Computed volume per atom, density, minimum direct gap and formation energy in crystals of space group Pnma

For 11 crystals of space group Pnma, we collect here the volume per atom, density, minimum direct gap and formation energy as obtained from PBE calculations carried out in GPAW 26.7.0.

| crystal | volume per atom (Å³) | density (g/cm³) | minimum direct gap (eV) | formation energy (eV/atom) |
|---|---|---|---|---|
| GeAs2S4 | 23.1 | 3.6 | 0.872 | -0.16 |
| SnAs2S4 | 23.5 | 4.0 | 0.764 | -0.21 |
| TlAgTe | 28.8 | 8.4 | 0.667 | -0.21 |
| PbAs2S4 | 23.5 | 4.9 | 0.932 | -0.24 |
| ZnTeO4 | 14.0 | 5.1 | 1.100 | -0.99 |
| KNaTe | 34.6 | 3.0 | 1.981 | -1.01 |
| Cs2Se | 46.5 | 4.1 | 1.836 | -1.07 |
| ScHO2 | 10.1 | 3.2 | 4.672 | -2.61 |
| YHO2 | 12.2 | 4.1 | 4.833 | -2.65 |
| BaF2 | 18.7 | 5.2 | 6.930 | -3.82 |
| CaF2 | 12.9 | 3.3 | 7.446 | -3.85 |

In terms of minimum direct gap, the table spans from TlAgTe, at 0.667 eV, up to CaF2, at 7.446 eV. The minimum direct gap and the formation energy broadly move in opposite directions: where the minimum direct gap is larger, the formation energy is usually lower. Among the departures from this tendency is GeAs2S4. Its minimum direct gap of 0.872 eV exceeds the 0.667 eV of TlAgTe, whereas its formation energy (-0.16 eV/atom) is higher than the -0.21 eV/atom found for TlAgTe.